# Table of change in volume per atom, substitution energy, gap between filled and empty levels and distance to the site's neighbours for strontium-doped crystals that contain oxygen

The table lists the change in volume per atom, substitution energy, gap between filled and empty levels and distance to the site's neighbours of 7 strontium-doped crystals that contain oxygen, calculated with PBEsol in the unnamed plane-wave code.

```
crystal    crystal structure                      defect  change in volume (%)  substitution energy (eV)  gap between filled and empty levels (eV)  mean distance to neighbours (Å)
Ca2NbBiO6               Amm2  Sr-doped, cell of 40 atoms                   0.5                       0.0                                       3.1                             2.49
Ba2ZrO4               I4/mmm  Sr-doped, cell of 35 atoms                  −0.8                       0.1                                       3.0                             2.81
PbTiO3                  P4mm  Sr-doped, cell of 40 atoms                   9.2                       5.4                                       0.0                             2.37
BaZnSO                  Cmcm  Sr-doped, cell of 32 atoms                  −1.1                       0.1                                       2.2                             2.70
Ba3MoO6                 C2/m  Sr-doped, cell of 40 atoms                  −1.6                      −0.7                                       2.0                             2.45
Ba2ScNbO6              Fm-3m  Sr-doped, cell of 40 atoms                   4.1                       5.8                                       0.0                             2.31
Ba2LaNbO6               C2/m  Sr-doped, cell of 40 atoms                   0.2                       3.5                                       0.0                             2.42
```

On the whole, sorting by distance to the site's neighbours also sorts by gap between filled and empty levels, with some departures. Sr-doped Ba2ZrO4 and Sr-doped Ca2NbBiO6 do not fit. The distance to the site's neighbours is larger for Sr-doped Ba2ZrO4 (2.81 Å against 2.49 Å), while the gap between filled and empty levels of Sr-doped Ba2ZrO4 is smaller (3.0 eV against 3.1 eV). All defects here are neutral. Energies are given for atom exchange with the pure elements.